Crystals with the hcp structure: lattice parameter c, density and volume per atom

The lattice parameter c, density and volume per atom below were calculated for 15 crystals with the hcp structure with revTPSS, using VASP.

```
crystal  c (Å)  density (g/cm³)  volume per atom (Å³)
Os       4.309           22.794                13.858
Re       4.442           21.293                14.521
Ta       5.070           16.511                18.199
Hf       5.000           13.676                21.672
Ru       4.276           12.447                13.483
Tc       4.370           11.527                14.104
Mo       4.846           10.067                15.828
Co       3.979            9.411                10.398
Cd       5.508            8.902                20.970
Nb       5.174            8.361                18.452
Zr       5.135            6.625                22.863
V        4.626            6.292                13.443
Ti       4.602            4.742                16.762
Al       4.698            2.769                16.178
Mg       5.111            1.784                22.627
```

Crystals with a larger volume per atom mostly have a larger lattice parameter c as well. Against this tendency, the volume per atom of Tc exceeds that of V (14.104 Å³ against 13.443 Å³), while its lattice parameter c is smaller: 4.370 Å against 4.626 Å.